The table gives formation energy, lattice parameter a and density for 7 crystals with the cubic Laves structure, calculated with LDA in GPAW. The mean atomic mass column follows directly from each formula.

| crystal | mean atomic mass (u) | formation energy (eV/atom) | a (Å) | density (g/cm³) |
|---|---|---|---|---|
| Li2Mg | 12.73 | -0.0102 | 7.659 | 1.129 |
| CaLi2 | 17.99 | -0.0143 | 8.520 | 1.159 |
| Li2Y | 34.26 | 0.1226 | 8.074 | 2.595 |
| ScAl2 | 32.97 | -0.5098 | 7.455 | 3.171 |
| ZrAl2 | 48.40 | -0.5545 | 7.404 | 4.753 |
| TiCo2 | 55.24 | -0.4021 | 6.498 | 8.023 |
| HfNi2 | 98.63 | -0.5249 | 6.761 | 12.716 |

CaLi2 has the largest lattice parameter a in the table, 8.520 Å. The smallest belongs to TiCo2, with 6.498 Å. Where the lattice parameter a is larger, the density is mostly lower. The tendency fails for CaLi2 and Li2Mg: lattice parameter an 8.520 Å against 7.659 Å, density 1.159 g/cm³ against 1.129 g/cm³. The crystal with the larger lattice parameter a, CaLi2, has the higher density.